### Computed surface energy and mean nearest-neighbour distance for films that contain platinum

For 10 films that contain platinum, the surface energy and mean nearest-neighbour distance have been calculated with MEAM, using LAMMPS 22 Jul 2025. The results are collected in the table below.

```
crystal	crystal structure	film	surface energy (J/m²)	mean nearest-neighbour distance (Å)
VPt2(010)	Immm	7.6 Å	2.70	2.67
V8Pt(101)	I4/mmm	8.6 Å	2.70	2.51
PtMo(100)	Pmma	6.8 Å	2.29	2.68
TiPt3(111)	Cu3Au type	11.3 Å	2.22	2.78
NiPt(11-20)	R-3m	5.4 Å	2.11	2.50
Ni3Pt2(001)	C2/m	8.3 Å	2.04	2.48
Ni2Pt(100)	Immm	4.0 Å	2.03	2.45
Cu2Pt(010)	Immm	9.2 Å	1.68	2.54
Cu3Pt(111)	Cu3Au type	4.3 Å	1.37	2.55
Cu5Pt(010)	Cmmm	5.4 Å	1.28	2.56
```

The values of mean nearest-neighbour distance are bounded by those of TiPt3(111) and Ni2Pt(100), at 2.78 Å and 2.45 Å respectively. For these crystals, surface energy and mean nearest-neighbour distance appear to vary independently of each other.